### Calculated band gaps of crystals that contain arsenic

The table below lists the band gaps of 9 crystals that contain arsenic, as calculated with rev-vdW-DF2 in CP2K. Prior to these calculations, the crystal structures had been relaxed with PBE. The mean atomic mass listed in the table is not a result of the calculations but follows directly from the chemical formula.

| crystal | band gap (eV) | mean atomic mass (u) |
|---|---|---|
| Al12SbAsP10 (Amm2) | 0.969 | 34.6 |
| Ga4InAs2P3 (R3m) | 0.000 | 63.6 |
| K2GeAs2 (Ibam) | 0.713 | 60.1 |
| SiSbAsO7 (P6_3) | 2.143 | 33.7 |
| Ga2In3AsP4 (R3m) | 0.169 | 68.3 |
| NiOs3Sb3As5 (Pm) | 0.000 | 114.1 |
| Al2Ga2Sb3As (R3m) | 0.000 | 79.2 |
| Ga4BiAs3 (P-4m2) | 0.000 | 89.1 |
| AlIn2AsP2 (Imm2) | 0.774 | 65.6 |

Crystals with a higher mean atomic mass tend to have a smaller band gap, although the relation is not strict. This does not hold for Ga2In3AsP4 and Ga4InAs2P3. The mean atomic mass is 68.3 u for Ga2In3AsP4 and 63.6 u for Ga4InAs2P3, while the band gap is 0.169 eV and 0.000 eV, so the band gap of Ga2In3AsP4 is larger. Averaged over the 4 crystals that contain gallium, the band gap is 0.042 eV. For the remaining crystals the mean is 0.920 eV.